Crystals that contain oxygen: calculated band gaps

For 15 crystals that contain oxygen, the table reports band gaps as obtained from calculations with r2SCAN. These calculations were carried out in Quantum ESPRESSO 7.5. Before these calculations, all structures had been relaxed with PBE. The column of mean atomic masses is derived from the formulas, not from the calculations.

\begin{tabular}{lrrr}
\hline
crystal & structure & band gap (eV) & mean atomic mass (u) \\
\hline
LiHO & Pmc2\_1 & 5.119 & 8.0 \\
BaSrZrTiO6 & Pmm2 & 2.973 & 46.0 \\
LaTiO3 & P-3m1 & 0.000 & 47.0 \\
La2ScAlO6 & P4/mmm & 3.308 & 44.6 \\
LiO & P6\_3/mmc & 2.522 & 11.5 \\
BaO & rock salt & 2.508 & 76.7 \\
ScAlO3 & R32 & 5.026 & 24.0 \\
HfO2 & P2\_1/c & 4.253 & 70.2 \\
HfTiO4 & Cmmm & 2.568 & 48.4 \\
La2O3 & P-3m1 & 4.280 & 65.2 \\
LaYO3 & P-3m1 & 4.484 & 55.2 \\
WO3 & ReO3 type & 0.577 & 58.0 \\
KNbO3 & Amm2 & 2.600 & 36.0 \\
LiNiIO6 & P312 & 1.312 & 32.1 \\
ZrHfO4 & Cmmm & 4.178 & 55.6 \\
\hline
\end{tabular}

The band gap and the mean atomic mass do not appear to be related in any clear way in these data. The mean band gap is 1.847 eV over the 3 crystals that contain titanium. Over all other crystals it is 3.347 eV. Not every crystal considered here is known to be producible. Calculations of this type cannot decide that question, and some of the crystals exist only in theory.